Crystals of space group Pnma that contain oxygen: band gaps

Here we collect the band gaps of 8 crystals of space group Pnma that contain oxygen. The values come from calculations with LDA, run in SIESTA. A separate relaxation with PBE gave the crystal structures used here. Unlike the other columns, the mean atomic mass is not computed. It is fixed by the formula.

| crystal | mean atomic mass (u) | band gap (eV) |
|---|---|---|
| Cs3ClO | 90 | 1.32 |
| SrSnO3 | 51 | 1.52 |
| PbCO3 | 53 | 2.94 |
| CaZrO3 | 36 | 3.87 |
| BaCO3 | 39 | 4.09 |
| MgCO3 | 17 | 4.33 |
| SrCO3 | 30 | 4.36 |
| CaCO3 | 20 | 4.51 |

The mean atomic mass tends to fall as the band gap rises. When the band gap is larger, the mean atomic mass is mostly lower. PbCO3 and SrSnO3 break the pattern. The band gap is 2.94 eV for PbCO3 and 1.52 eV for SrSnO3. The mean atomic mass is 53 u for PbCO3 and 51 u for SrSnO3, so that of PbCO3 is higher. The band gap is largest for CaCO3, at 4.51 eV. It is smallest for Cs3ClO, at 1.32 eV. Along MgCO3 4.33 eV, CaCO3 4.51 eV, SrCO3 4.36 eV, BaCO3 4.09 eV, only one element is replaced, each time by the next one down its group. The band gap changes direction along the way.